Minimum optical phonon frequency, maximum zone-centre phonon frequency without LO shift and Poisson's ratio of crystals that contain copper

For 10 crystals that contain copper, we calculated the minimum optical phonon frequency, maximum zone-centre phonon frequency without LO shift and Poisson's ratio with SevenNet-0, using SevenNet 0.13.0. The results are collected in the following table.

| crystal | structure | min. optical phonon at Γ (cm⁻¹) | max. phonon at Γ, no LO shift (cm⁻¹) | Poisson's ratio |
|---|---|---|---|---|
| HfCu2Si2 | I4/mmm | 91.5 | 549.9 | 0.38 |
| Al3CuPt | P3m1 | 86.7 | 324.6 | 0.40 |
| Ni2CuS4 | spinel | 80.8 | 450.1 | 0.37 |
| CuAg | WC type | 79.1 | 199.5 | 0.39 |
| Zn4CuO5 | I-4m2 | 71.8 | 505.0 | 0.39 |
| Cu4SiSnO8 | C2/m | 67.6 | 587.6 | 0.38 |
| Zr3Ga2Cu4 | P-62m | 64.6 | 207.7 | 0.38 |
| NiCuPdSb | Pmmm | 41.7 | 180.5 | 0.44 |
| CaCuSe2 | P4/mmm | 29.1 | 171.7 | 0.41 |
| Sr2CuAsO6 | Fm-3m | -79.8 | 656.2 | 0.31 |

- Of all crystals here, Sr2CuAsO6 comes out with the lowest Poisson's ratio, 0.31. At the other end is NiCuPdSb, with 0.44.
- The maximum zone-centre phonon frequency without LO shift and the Poisson's ratio tend to move in opposite directions: where the maximum zone-centre phonon frequency without LO shift is higher, the Poisson's ratio is usually lower.
- An exception: Zn4CuO5 has a maximum zone-centre phonon frequency without LO shift of 505.0 cm⁻¹ and Zr3Ga2Cu4 one of 207.7 cm⁻¹, so the maximum zone-centre phonon frequency without LO shift of Zn4CuO5 is higher. Even so, the Poisson's ratio of Zn4CuO5 (0.39) is higher than that of Zr3Ga2Cu4 (0.38).
- Splitting the table helps here: the 3 crystals that contain oxygen have an average Poisson's ratio of 0.36, the other crystals one of 0.40.

Look for negative entries among the phonon frequencies. Each one marks an imaginary frequency, which means the structure would not stay in this form.